In this example we look at 7 crystals that contain germanium. For each of them the table gives the volume per atom, density of states near the Fermi level, density and formation energy, all calculated with r2SCAN+D3(BJ)-ATM using the unnamed code.

```
crystal    structure  volume per atom (Å³)  DOS within 0.2 eV of the Fermi level (states/eV per atom)  density (g/cm³)  formation energy (eV/atom)
SrGe2         P6/mmm                 25.22                                                       0.42              5.1                       -0.50
TiGe2           Fddd                 15.61                                                       0.33              6.8                       -0.43
Si2GeSnC2       P3m1                 15.36                                                       0.10              4.9                        0.35
HfTiSi3Ge         C2                 15.29                                                       0.31              6.9                       -0.48
TiWSi2Ge2       F222                 14.39                                                       0.30              8.3                       -0.24
VGe2          P6_222                 14.25                                                       0.59              7.6                       -0.16
ZnGeN2         P-6m2                 12.65                                                       0.34              5.4                        0.65
```

If we sort the table by density of states near the Fermi level, VGe2 comes out on top with 0.59 states/eV per atom, and Si2GeSnC2 sits at the bottom with 0.10 states/eV per atom. For these crystals, the formation energy varies without any clear link to the density of states near the Fermi level. Among the crystals listed, 3 contain silicon. Their density of states near the Fermi level averages 0.24 states/eV per atom, compared with 0.42 states/eV per atom for the others.